Single layers, with ionisation energy, electron affinity and band gap

Below are 13 single layers, each with its ionisation energy, electron affinity and band gap as calculated with RPBE in VASP 6.6.1. All structures were first relaxed with PBEsol. The calculations here then started from them.

| crystal | ionisation energy (eV) | electron affinity (eV) | band gap (eV) |
|---|---|---|---|
| BiClO | 7.2 | 4.358 | 2.872 |
| YClO | 7.2 | 1.936 | 5.228 |
| YBiCl2O2 | 6.8 | 2.925 | 3.917 |
| NiRuCl6 | 6.2 | 5.751 | 0.428 |
| GaBiS3 | 6.0 | 4.525 | 1.449 |
| TiRuCl6 | 5.8 | 4.913 | 0.890 |
| VS2 | 5.8 | 5.769 | 0.000 |
| BiSbS3 | 5.8 | 4.947 | 0.844 |
| ZrSe2 | 5.4 | 5.005 | 0.425 |
| ScSbTe3 | 5.1 | 4.661 | 0.395 |
| BiSbTe3 | 5.0 | 4.136 | 0.891 |
| In2SbBr | 4.5 | 3.349 | 1.119 |
| AlFeP2S6 | 4.3 | 4.014 | 0.314 |

The band gap ranges from 0.000 eV for VS2 up to 5.228 eV for YClO. Crystals with a larger electron affinity mostly have a smaller band gap. Compare TiRuCl6 and AlFeP2S6. The electron affinity of TiRuCl6 is larger, 4.913 eV against 4.014 eV, but its band gap is larger: 0.890 eV against 0.314 eV. The 3 crystals that contain oxygen have a mean band gap of 4.006 eV. The others average 0.675 eV.